## Crystals that contain calcium: longitudinal speed of sound and transverse speed of sound

The table below lists the longitudinal speed of sound and transverse speed of sound of 11 crystals that contain calcium, all of which I calculated with PBEsol in VASP 6.6.1.

```
crystal       structure  longitudinal speed of sound (km/s)  transverse speed of sound (km/s)
Ca3ZnO4           Pm-3m                               7.529                              4.42
Ca2MgAsN         P4/mmm                               6.698                              4.20
Ca2CuO3            Immm                               7.042                              3.98
Ca3PCl3           Pm-3m                               5.845                              3.46
Ca3BiN            Pm-3m                               5.026                              3.19
SrCaOsH6          F-43m                               4.447                              2.59
Ca2CdC3N6          C2/m                               5.883                              2.55
CaY2TeSe3            Pm                               4.051                              2.40
CaPbSe2            R-3m                               3.868                              2.20
CaAuSb     half-Heusler                               3.692                              2.00
Ca2SbI             R-3m                               3.465                              1.97
```

On the whole, the longitudinal speed of sound is higher where the transverse speed of sound is higher. The longitudinal speed of sound of Ca3BiN is lower than that of Ca2CdC3N6 (5.026 km/s against 5.883 km/s), even though Ca3BiN has the higher transverse speed of sound (3.19 km/s against 2.55 km/s).